### Calculated electron affinity, minimum direct gap and ionisation energy for films with (11-20) faces

For 8 films with (11-20) faces I calculated the electron affinity, minimum direct gap and ionisation energy with HSE06@PBE in GPAW. The results are in the table that follows. All structures used here had already been relaxed with PBEsol.

\begin{tabular}{lrrrrr}
\hline
crystal & crystal structure & film & electron affinity (eV) & minimum direct gap (eV) & ionisation energy (eV) \\
\hline
NaBiS2(11-20) & R-3m & 6.0 Å & 3.828 & 1.01 & 4.840 \\
AlBN2(11-20) & R3m & 7.1 Å & 2.375 & 3.55 & 5.738 \\
SiGe(11-20) & wurtzite & 3.9 Å, H-capped & 2.264 & 4.07 & 5.948 \\
MgZn2HgS4(11-20) & P3m1 & 7.8 Å & 3.790 & 2.99 & 6.772 \\
MgSe(11-20) & wurtzite & 6.3 Å & 2.990 & 3.78 & 6.773 \\
MgCdSeS(11-20) & R3m & 4.2 Å & 3.324 & 3.54 & 6.862 \\
LaAgF4(11-20) & R-3m & 8.3 Å & 2.361 & 4.64 & 6.954 \\
NaLiCl2(11-20) & R-3m & 9.4 Å & 1.452 & 5.92 & 7.371 \\
\hline
\end{tabular}

NaLiCl2(11-20) has the largest minimum direct gap in the table, at 5.92 eV, and NaBiS2(11-20) the smallest minimum direct gap, at 1.01 eV. Crystals with a larger electron affinity tend to have a smaller minimum direct gap, though not in every case.

An example against the trend: MgSe(11-20) has a larger electron affinity than AlBN2(11-20), 2.990 eV compared with 2.375 eV, and still a larger minimum direct gap, 3.78 eV compared with 3.55 eV. Averaged over the 3 crystals that contain sulfur, the minimum direct gap is 2.51 eV, against 4.39 eV for the rest.